# Ionisation energy, minimum direct gap and electron affinity of films that contain zinc

The table below lists ionisation energy, minimum direct gap and electron affinity for 7 films that contain zinc. These are calculated values, obtained with HSEsol using the unnamed plane-wave code. All structures used here come from an earlier relaxation with PBE.

| crystal | crystal structure | film | ionisation energy (eV) | minimum direct gap (eV) | electron affinity (eV) |
|---|---|---|---|---|---|
| MgZn2O3(11-20) | P3m1 | 4.9 Å | 6.727 | 3.493 | 3.3 |
| ZnS(10-10) | P6_3mc | 6.7 Å | 6.657 | 3.211 | 3.4 |
| Zn2Cd3S5(010) | Cm | 8.1 Å | 6.717 | 2.816 | 3.9 |
| ZnAlInO4(11-20) | R3m | 8.2 Å | 7.095 | 3.128 | 4.0 |
| HgZnTe2(11-20) | R3m | 11.3 Å | 5.559 | 1.468 | 4.1 |
| ZnHg2SeS2(11-20) | P3m1 | 8.3 Å | 6.242 | 1.726 | 4.5 |
| MgZn2CdO4(010) | Amm2 | 8.0 Å | 5.655 | 0.602 | 5.1 |

In most cases, a crystal whose minimum direct gap is larger has an electron affinity that is smaller. ZnAlInO4(11-20) goes against this. Its minimum direct gap is larger than that of Zn2Cd3S5(010) (3.128 eV against 2.816 eV), yet its electron affinity is larger (4.0 eV against 3.9 eV). The electron affinity is largest for MgZn2CdO4(010), with 5.1 eV, and smallest for MgZn2O3(11-20), with 3.3 eV.